## Sheets that contain bromine: band gap and mean nearest-neighbour distance

This entry collects calculated values of the band gap and mean nearest-neighbour distance for 6 sheets that contain bromine. All calculations were carried out in SIESTA 5.4.2 at the PBE+D3 level.

| crystal | form | band gap (eV) | mean nearest-neighbour distance (Å) |
|---|---|---|---|
| MgCdBr4 | single layer | 3.593 | 2.732 |
| MgBr2 | 2 layers | 4.883 | 2.701 |
| CdIBr | single layer | 2.650 | 2.904 |
| InBr3 | single layer | 2.814 | 2.736 |
| InBiBr6 | single layer | 2.702 | 2.765 |
| BiBr3 | single layer | 2.951 | 2.917 |

The band gap and the mean nearest-neighbour distance tend to move in opposite directions: where the band gap is larger, the mean nearest-neighbour distance is mostly smaller. The tendency does not hold for BiBr3 and InBiBr6. With a band gap of 2.951 eV, BiBr3 exceeds InBiBr6 (2.702 eV) in this respect, but its mean nearest-neighbour distance of 2.917 Å is larger than that of InBiBr6, which is 2.765 Å. The largest mean nearest-neighbour distance in the table belongs to BiBr3 (2.917 Å), the smallest to MgBr2 (2.701 Å).